The table lists formation energy, effective electron mass and mean nearest-neighbour distance for 7 crystals of space group P31c that contain nitrogen, calculated at the PBEsol level with VASP.

| crystal | formation energy (eV/atom) | electron mass (mₑ) | mean nearest-neighbour distance (Å) |
|---|---|---|---|
| Mg3SiGe2N6 | -0.66 | 0.187 | 1.820 |
| Ge3N4 | -0.21 | 0.255 | 1.834 |
| Si3N4 | -1.26 | 0.689 | 1.732 |
| Zr3Si3N8 | -1.26 | 1.540 | 1.823 |
| Hf3Si3N8 | -1.32 | 1.606 | 1.818 |
| Si3Ge3N8 | -0.74 | 0.370 | 1.764 |
| Sn3N4 | 0.19 | 0.096 | 2.030 |

Where the formation energy is higher, the effective electron mass is mostly smaller. The tendency does not hold for Ge3N4 and Mg3SiGe2N6. With a higher formation energy (-0.21 eV/atom against -0.66 eV/atom), Ge3N4 still has a larger effective electron mass (0.255 mₑ against 0.187 mₑ). The series Si3N4 -1.26 eV/atom, Ge3N4 -0.21 eV/atom, Sn3N4 0.19 eV/atom replaces one element by the next in its group, and the formation energy increases each time.